Values: work function, density of states near the Fermi level and maximum atomic spin moment of 6 films that contain copper, obtained from vdW-DF-cx calculations run in SIESTA. The geometries come from an earlier relaxation with PBEsol.

```
crystal,crystal structure,film,work function (eV),DOS within 0.2 eV of the Fermi level (states/eV per atom),max. spin moment of an atom (μB)
Fe3Ni5Cu2(110),–,"9 Å, Cu at the surface",4.7,0.8,2.58
CoCu(100),C2/m,10.1 Å,4.9,1.0,1.65
Co2CuAg(010),Cm,3.9 Å,4.2,1.1,1.88
Co3Cu(001),–,"8 Å, Cu at the surface",4.9,1.1,1.67
NiCu(001),C2/m,17.0 Å,4.6,1.2,0.35
CuRu3(111),Cu3Au type,8.6 Å,5.0,1.7,0.32
```

The density of states near the Fermi level mostly falls as the maximum atomic spin moment rises: a larger maximum atomic spin moment tends to come with a lower density of states near the Fermi level. Compare Co2CuAg(010) and CoCu(100): the maximum atomic spin moment is 1.88 μB against 1.65 μB, so larger for Co2CuAg(010), but the density of states near the Fermi level of Co2CuAg(010), 1.1 states/eV per atom, is higher than the 1.0 states/eV per atom of CoCu(100). Of all entries, Fe3Ni5Cu2(110) has the largest maximum atomic spin moment, at 2.58 μB, while CuRu3(111) has the smallest, at 0.32 μB.